# Crystals of two elements: calculated elastic constant C13 and volume per atom

The table below contains 15 crystals of two elements, together with their elastic constant C13 and volume per atom as calculated in MACE with MACE-MPA-0.

```
crystal	C13 (GPa)	volume per atom (Å³)
Ba3C (P6_3/mcm)	0.56	45.82
Ba5Si3 (I4/mcm)	20.74	37.01
Cd7Sb (P4/mmm)	36.03	23.59
Ag2Hg (P6/mmm)	39.87	19.57
NiAg9 (P-6m2)	51.57	17.38
GaN (wurtzite)	56.24	11.68
Al3Ag (P4/mmm)	69.47	16.68
Zn3Pt (P-6m2)	73.22	14.94
HfFe (WC type)	74.44	16.53
AgMo (R-3m)	82.83	16.46
Sc2O3 (R-3c)	97.60	11.95
ZrO2 (I4_1/amd)	114.73	14.99
Cr7Mo6 (R-3m)	139.11	13.68
CrRe2 (P-3m1)	162.37	14.24
IrRu7 (P-6m2)	205.45	13.93
```

The highest elastic constant C13 in the table belongs to IrRu7, at 205.45 GPa, and the lowest to Ba3C, at 0.56 GPa. In most cases, the crystals with a higher elastic constant C13 are those with a smaller volume per atom. An exception is found in ZrO2 and GaN: although the elastic constant C13 of ZrO2 is higher (114.73 GPa against 56.24 GPa), its volume per atom is larger than that of GaN (14.99 Å³ against 11.68 Å³).